Here we consider 6 films that contain sulfur and report their ionisation energy, minimum direct gap and electron affinity, which were calculated at the optB88-vdW level with CP2K 2026.2. Before these calculations, the crystal structures had been relaxed with PBE.

```
crystal	crystal structure	film	ionisation energy (eV)	minimum direct gap (eV)	electron affinity (eV)
Pb6SeS5(010)	C2/m	12.8 Å	4.702	1.14	3.6
NaYS2(11-20)	R-3m	6.0 Å	4.748	1.65	3.1
Pb2SeS(11-20)	R-3m	4.3 Å	4.924	1.83	3.3
NaS2(110)	I-42d	3.4 Å	5.143	2.22	2.9
Cu3AuSO(11-20)	R3m	9.8 Å	5.468	0.80	4.7
InCuSeS(010)	Cc	4.1 Å	5.514	1.29	4.2
```

Among these crystals, NaS2(110) has the largest minimum direct gap, at 2.22 eV, while Cu3AuSO(11-20) has the smallest, at 0.80 eV. On the whole, the minimum direct gap is smaller where the electron affinity is larger, although the trend is not strict. An example of an exception is provided by Pb2SeS(11-20) and NaYS2(11-20). The electron affinity is larger for Pb2SeS(11-20) (3.3 eV) than for NaYS2(11-20) (3.1 eV), but the minimum direct gap is larger for Pb2SeS(11-20), at 1.83 eV against 1.65 eV.